## Shear modulus, minimum optical phonon frequency and bulk modulus of crystals of space group Cmm2

Collected below are 10 crystals of space group Cmm2 and their shear modulus, minimum optical phonon frequency and bulk modulus, each value the result of a PBEsol calculation in the unnamed plane-wave code.

| crystal | shear modulus (GPa) | min. optical phonon at Γ (cm⁻¹) | bulk modulus (GPa) |
|---|---|---|---|
| MgCd3Se2S2 | 16.2 | 45.05 | 55.1 |
| Mg3Zn2Hg3Se8 | 17.1 | 20.73 | 52.5 |
| AlGa3Sb2As2 | 34.8 | 57.26 | 59.3 |
| TiNbSiGe | 67.0 | 35.12 | 150.5 |
| TiTaMo2 | 73.0 | 90.39 | 207.9 |
| Ta2NbWMo2 | 82.8 | 57.94 | 244.9 |
| Nb2VWO8 | 109.4 | 133.34 | 255.3 |
| SiGeSn2O8 | 116.6 | 131.61 | 217.4 |
| TaWMo2 | 121.0 | 101.83 | 272.7 |
| WSiGe2O8 | 130.2 | 167.10 | 192.3 |

As a rule, shear modulus and minimum optical phonon frequency rise together in this table. Not every pair fits. With a shear modulus of 121.0 GPa, TaWMo2 is ahead of Nb2VWO8 at 109.4 GPa, but its minimum optical phonon frequency of 101.83 cm⁻¹ is lower than the 133.34 cm⁻¹ of Nb2VWO8. For minimum optical phonon frequency, the 3 crystals that contain oxygen average 144.02 cm⁻¹, against 58.33 cm⁻¹ for the others. Looking at minimum optical phonon frequency alone, WSiGe2O8 leads with 167.10 cm⁻¹, and Mg3Zn2Hg3Se8 trails with 20.73 cm⁻¹.